Consider the following 12 elemental crystals. Their volume per atom and density were calculated using the unnamed code at the LDA+SOC level, and the results are given in the table.

| crystal | volume per atom (Å³) | density (g/cm³) |
|---|---|---|
| Ga (P2_1/m) | 17.37 | 6.67 |
| La (bcc) | 33.13 | 6.96 |
| Pb (fcc) | 29.04 | 11.85 |
| Tl (hcp) | 26.87 | 12.63 |
| Ta (fcc) | 17.72 | 16.96 |
| Au (Pm-3m) | 18.81 | 17.39 |
| W (hcp) | 15.76 | 19.37 |
| W (bcc) | 15.43 | 19.78 |
| Au (hcp) | 16.46 | 19.87 |
| Re (bcc) | 14.48 | 21.35 |
| Re (fcc) | 14.41 | 21.46 |
| Pt (bcc) | 14.95 | 21.67 |

No crystal in the table exceeds the volume per atom of La, which is 33.13 Å³, and none falls below that of Re (fcc), which is 14.41 Å³. Crystals with a higher density tend, on the whole, to have a smaller volume per atom. This does not hold for every pair. Although the density of Tl (12.63 g/cm³) is higher than that of Ga (6.67 g/cm³), the volume per atom of Tl is larger: 26.87 Å³ against 17.37 Å³. The atoms of Tl are heavier on average than those of Ga, at 204.38 u against 69.72 u. Since density is the mean atomic mass divided by the volume per atom, that is the whole reason Tl is the denser, even though its volume per atom is larger.